**Crystals that contain oxygen: maximum atomic spin moments**

This memo covers 10 crystals that contain oxygen. Their maximum atomic spin moments were calculated with Quantum ESPRESSO 7.5 using PBE+U, and the results are tabulated below. The geometries used here are those obtained from an earlier relaxation with PBEsol. Mean atomic mass is included for reference. It is set by the formula and is not a calculated quantity.

```
crystal     structure  max. spin moment of an atom (μB)  mean atomic mass (u)
CuH4Cl2O2        C2/m                             0.692                  18.9
Zn2CuAs2O8        P-1                             0.693                  36.3
Cu2SeSO8         Amm2                             0.784                  30.5
CuCrO2           C2/m                             2.409                  36.9
TaNbCr2O8        Imm2                             2.446                  42.2
NaCrO2           C2/m                             2.487                  26.7
CoH4Cl2O2        C2/m                             2.510                  18.4
Mn3CrAgO8        C2/m                             2.774                  34.8
AlFeBi2O6          R3                             3.915                  59.7
MnH4Cl2O2        C2/m                             4.170                  18.0
```

For maximum atomic spin moment, the extremes are MnH4Cl2O2 at 4.170 μB and CuH4Cl2O2 at 0.692 μB, the former being the largest and the latter the smallest in the table. For this set of crystals, knowing the maximum atomic spin moment gives little guide to the mean atomic mass. The maximum atomic spin moment hardly differs between CuH4Cl2O2 and Zn2CuAs2O8 (0.692 μB, 0.693 μB), whereas the mean atomic mass does (18.9 u, 36.3 u). Averaged over the 4 crystals that contain copper, the maximum atomic spin moment is 1.144 μB. For the others the mean is 3.050 μB.